This table brings together 9 films that contain aluminium and reports their surface energy and mean nearest-neighbour distance, which we compute with PBE in Quantum ESPRESSO.

```
crystal             crystal structure    film  surface energy (J/m²)  mean nearest-neighbour distance (Å)
Sc2AlInN4(010)                   C2/m   6.4 Å                  1.926                               2.0175
GaAlN2(11-20)                    P3m1   7.9 Å                  1.904                               1.8732
YScAlN3(11-20)                   P3m1   9.6 Å                  1.775                               2.0515
Al2CoCu(110)                     Cmme   8.5 Å                  1.524                               2.4523
Al4Ni3(001)                      C2/m  13.7 Å                  1.387                               2.4048
AlBN2(11-20)                     P3m1   7.2 Å                  0.937                               1.5966
Al2Ga2InAs5(010)                   Cm   4.1 Å                  0.468                               2.4470
AlGa3Sb2As2(11-20)               P3m1   8.4 Å                  0.393                               2.5148
Nb4AlTe8(001)                   F-43m   5.6 Å                  0.274                               2.7318
```

A higher surface energy usually goes with a smaller mean nearest-neighbour distance, although the trend is not strict. YScAlN3(11-20) and AlBN2(11-20) run against this trend: YScAlN3(11-20) has the higher surface energy (1.775 J/m² against 0.937 J/m²), yet its mean nearest-neighbour distance is larger, 2.0515 Å against 1.5966 Å.